The table below has 6 crystals of space group P-43m in it. The columns are transverse speed of sound, estimated Vickers hardness and volume per atom. None of it is measured. It all comes from AM05 runs in VASP.

```
crystal  transverse speed of sound (km/s)  estimated Vickers hardness (GPa)  volume per atom (Å³)
In4Sb3P                              2.06                              3.50                 32.42
SiGe7                                3.18                              7.45                 22.76
Si3Ge5                               3.59                              8.24                 21.91
Si7Ge                                4.71                              9.16                 20.42
B4Sb3As                              3.96                             14.14                 16.78
B4SbAs3                              4.54                             17.18                 14.65
```

The transverse speed of sound runs from 2.06 km/s for In4Sb3P up to 4.71 km/s for Si7Ge. Now compare the estimated Vickers hardness with the transverse speed of sound. A higher estimated Vickers hardness mostly comes with a higher transverse speed of sound. The trend isn't perfect. Compare B4Sb3As with Si7Ge. Estimated Vickers hardness: 14.14 GPa and 9.16 GPa. Transverse speed of sound: 3.96 km/s and 4.71 km/s. So B4Sb3As has the higher estimated Vickers hardness, but its transverse speed of sound is lower.